Here we summarize PBEsol calculations in the unnamed code of the elastic constant C12 and c-axis phonon-limited resistivity at 300 K for 9 crystals of space group P-31m.

```
crystal  C12 (GPa)  c-axis phonon-limited resistivity at 300 K (μΩ cm)
V6CN2          185                                               25.87
Ta6CN2         202                                               18.44
Ti2N           137                                               82.03
Ta2N           187                                               17.87
Ta2C           190                                               23.02
Sc6O            49                                               30.14
Mo2N           178                                               50.61
Y6O             35                                               46.44
Nb6CN2         181                                               21.53
```

In this table, Ti2N has the highest c-axis phonon-limited resistivity at 300 K, at 82.03 μΩ cm, and Ta2N the lowest, at 17.87 μΩ cm. As a rule, the elastic constant C12 is lower where the c-axis phonon-limited resistivity at 300 K is higher, with some exceptions. The trend does not hold for Ti2N and Y6O. With 82.03 μΩ cm against 46.44 μΩ cm, Ti2N has the higher c-axis phonon-limited resistivity at 300 K, and still its elastic constant C12, at 137 GPa, is higher than that of Y6O, at 35 GPa. A second exception is Mo2N against Sc6O: Mo2N has the higher c-axis phonon-limited resistivity at 300 K (50.61 μΩ cm against 30.14 μΩ cm), yet its elastic constant C12 of 178 GPa is higher than the 49 GPa of Sc6O. Taking only the 4 crystals that contain carbon, the mean c-axis phonon-limited resistivity at 300 K is 22.21 μΩ cm. The remaining crystals average 45.42 μΩ cm. Along V6CN2 25.87 μΩ cm, Nb6CN2 21.53 μΩ cm, Ta6CN2 18.44 μΩ cm, where one element moves down its group and the rest stays the same, the c-axis phonon-limited resistivity at 300 K goes down at every step.